## Density of states near the Fermi level and mean nearest-neighbour distance across a set of sheets that contain sulfur

For 9 sheets that contain sulfur, the table gives the density of states near the Fermi level and mean nearest-neighbour distance obtained from LDA calculations in Quantum ESPRESSO 7.5.

| crystal | form | DOS within 0.2 eV of the Fermi level (states/eV per atom) | mean nearest-neighbour distance (Å) |
|---|---|---|---|
| TaSeS | single layer | 0.807 | 2.4828 |
| NbS2 | 4 layers | 0.554 | 2.4486 |
| TaNbSe2S2 | single layer | 0.526 | 2.4818 |
| MnS2 | single layer | 0.522 | 2.2673 |
| FeS | single layer | 0.472 | 2.1258 |
| VWMoS6 | single layer | 0.461 | 2.3460 |
| TaSnSe2S2 | single layer | 0.410 | 2.5038 |
| Ge2Se3S | single layer | 0.287 | 2.4664 |
| TiS2 | single layer | 0.186 | 2.3832 |

For these crystals, knowing the mean nearest-neighbour distance says little about the density of states near the Fermi level. On average, the density of states near the Fermi level is 0.581 states/eV per atom for the 3 crystals that contain tantalum and 0.414 states/eV per atom for the rest.